For 11 crystals of space group P4/nmm, we worked out the lattice parameter a and c-axis product of resistivity and mean free path. The method was PBE, and the program was VASP. The table shows the values.

| crystal | a (Å) | c-axis product of resistivity and mean free path (×10⁻¹⁶ Ω m²) |
|---|---|---|
| TiS | 3.3084 | 92.6 |
| AgIr | 2.7866 | 19.7 |
| TaPd | 3.3130 | 19.1 |
| CoAg | 2.8036 | 14.5 |
| TaRe | 3.1929 | 14.0 |
| InSn | 3.2711 | 10.1 |
| NiPd | 2.7068 | 9.9 |
| TaMo | 3.2155 | 8.1 |
| NiRh | 2.6610 | 6.0 |
| NiTc | 2.6284 | 5.9 |
| RhIr | 2.7252 | 4.6 |

TiS has the largest c-axis product of resistivity and mean free path in the table, at 92.6 ×10⁻¹⁶ Ω m². RhIr has the smallest c-axis product of resistivity and mean free path, at 4.6 ×10⁻¹⁶ Ω m². There is a trend in the table. Crystals with a larger c-axis product of resistivity and mean free path tend to have a larger lattice parameter a. AgIr does not fit the trend when compared with InSn. It has the larger c-axis product of resistivity and mean free path of the two (19.7 ×10⁻¹⁶ Ω m² and 10.1 ×10⁻¹⁶ Ω m²). However, its lattice parameter a is smaller (2.7866 Å and 3.2711 Å).